Table: mean nearest-neighbour distance, effective hole mass and ionisation energy for single layers that contain sulfur

Runs with r2SCAN+D3(BJ) in VASP 6.6.1 give the mean nearest-neighbour distance, effective hole mass and ionisation energy of 13 single layers that contain sulfur shown below.

| crystal | mean nearest-neighbour distance (Å) | hole mass (mₑ) | ionisation energy (eV) |
|---|---|---|---|
| ZrSeS | 2.6068 | 0.2 | 6.2 |
| Hf3Se5S | 2.6063 | 0.2 | 6.0 |
| ZrHf3Se3S5 | 2.5699 | 0.2 | 6.2 |
| ZrHf2Se2S4 | 2.5665 | 0.2 | 6.3 |
| ZrS2 | 2.5658 | 0.3 | 6.8 |
| Zr2HfSnS8 | 2.5420 | 0.4 | 6.9 |
| HfS2 | 2.5373 | 0.3 | 6.7 |
| W2Se3S | 2.4682 | 0.4 | 5.4 |
| PtSn2S6 | 2.4631 | 0.5 | 6.6 |
| HfTiS4 | 2.4532 | 0.2 | 6.4 |
| Mo2TeS3 | 2.4484 | 3.5 | 5.6 |
| WMoSe2S2 | 2.4459 | 0.5 | 5.7 |
| MnS2 | 2.2048 | 1.7 | 6.1 |

The largest mean nearest-neighbour distance belongs to ZrSeS (2.6068 Å), the smallest to MnS2 (2.2048 Å). Sorting by effective hole mass roughly reverses the order by mean nearest-neighbour distance: the larger the effective hole mass, the smaller the mean nearest-neighbour distance, on the whole. Compare Zr2HfSnS8 with HfTiS4: the effective hole mass of Zr2HfSnS8 is larger at 0.4 mₑ (against 0.2 mₑ), but its mean nearest-neighbour distance of 2.5420 Å is larger than the 2.4532 Å of HfTiS4.